# Films with (11-20) faces: band gap and ionisation energy

The band gap and ionisation energy of 7 films with (11-20) faces were calculated with SIESTA 5.4.2 at the PBE+D3(BJ) level and are collected in the table. Before the calculations, the structures were relaxed using r2SCAN.

| crystal | crystal structure | film | band gap (eV) | ionisation energy (eV) |
|---|---|---|---|---|
| CaSb2O6(11-20) | P-31m | 5.3 Å | 2.3 | 6.6 |
| NaBiS2(11-20) | R-3m | 4.1 Å | 2.3 | 4.6 |
| CaAgAs(11-20) | P6_3/mmc | 4.4 Å | 0.7 | 3.7 |
| CaClF(11-20) | P6_3/mmc | 7.9 Å | 5.6 | 6.8 |
| InB3Sb2P2(11-20) | R3m | 9.3 Å | 0.4 | 4.7 |
| MgZnSe2(11-20) | P3m1 | 8.3 Å | 2.7 | 6.1 |
| CsCd4P3(11-20) | R-3m | 8.7 Å | 0.7 | 3.8 |

In most cases a crystal with a larger band gap also has a higher ionisation energy. The tendency does not hold for CaAgAs(11-20) against InB3Sb2P2(11-20): the band gap is larger for CaAgAs(11-20) (0.7 eV against 0.4 eV), whereas its ionisation energy is lower (3.7 eV against 4.7 eV). The largest band gap belongs to CaClF(11-20) (5.6 eV), the smallest band gap to InB3Sb2P2(11-20) (0.4 eV).